Band gaps of crystals that contain oxygen

Listed are 8 crystals that contain oxygen with their band gaps, as calculated with HSE06@PBE in GPAW. The calculations use structures relaxed with PBE. The mean atomic mass is not a calculated result but follows from the formula. The calculations do not establish that these crystals can all be made. Some have never existed outside of paper.

| crystal | structure | band gap (eV) | mean atomic mass (u) |
|---|---|---|---|
| Sr2TaBiO6 | Pmm2 | 2.806 | 66 |
| Sr2YRuO6 | R-3 | 2.179 | 46 |
| Sr2ZrSnO6 | I4/m | 5.696 | 48 |
| BaZr2SnO6 | P4/mmm | 4.290 | 53 |
| MgCd2O3 | P-3m1 | 1.845 | 50 |
| LiTaO3 | P4/mbm | 4.163 | 47 |
| WPb2O5 | C2/m | 4.234 | 85 |
| ZrHfGe2O8 | I-4 | 5.788 | 45 |

The mean atomic mass varies without clear regard to the band gap. The mean band gap is 5.258 eV for the 3 crystals that contain zirconium and 3.045 eV for the remainder.